**Calculated change in volume per atom and maximum gap near the Fermi level of point defects in crystals that contain magnesium**

This table gives calculated values of the change in volume per atom and maximum gap near the Fermi level for 19 point defects in crystals that contain magnesium, with every calculation done in the unnamed code at the PBEsol level.

```
crystal	crystal structure	defect	change in volume (%)	max. gap near the Fermi level (eV)
MgF2	rutile	O-doped, cell of 24 atoms	0.8	4.81
MgO2	Pa-3	Be-doped, cell of 48 atoms	-2.2	3.92
K2MgH4	I4/mmm	Sr-doped, +3.6% biaxial strain in the (001) plane, cell of 63 atoms	0.0	3.10
MgZnSi2N4	Pc	C-doped, cell of 32 atoms	1.1	2.65
Mg3ZnO4	Pmmm	4.17% In	2.3	2.41
MgCN2	P6_3/mmc	Sb-doped, cell of 72 atoms	2.8	2.33
Mg2SiO4	Cmc2_1	Sb-doped, cell of 42 atoms	5.3	2.17
MgZnO2	P-4m2	10% Ga	0.8	1.76
Mg2AlAgTe4	I-42m	Cd-doped, cell of 40 atoms	0.8	1.59
MgGeP2	I-42d	Be-doped, cell of 40 atoms	-2.2	1.31
MgZn3O4	Pm	Al-doped, cell of 32 atoms	0.1	1.24
MgCr2O4	I4_1/amd	Cl-doped, cell of 28 atoms	3.6	1.02
MgCd5S6	P3m1	As-doped, cell of 36 atoms	0.6	0.89
Mg2InCuS4	I-42m	Cl-doped, cell of 32 atoms	1.6	0.69
Mg2C	antifluorite	Se-doped, cell of 48 atoms	2.4	0.48
Mg2AsI	P3m1	Au-doped, −0.75% biaxial strain in the (0001) plane, cell of 36 atoms	-0.1	0.44
MgZn7O8	Amm2	Ag-doped, cell of 32 atoms	1.7	0.42
MgTiNi2Sb2	I-42d	12.5% Te	0.2	0.37
Mg2SnSe3	Immm	Ga-doped, cell of 30 atoms	-2.1	0.36
```

For these crystals, the maximum gap near the Fermi level and the change in volume per atom vary without any clear connection to each other.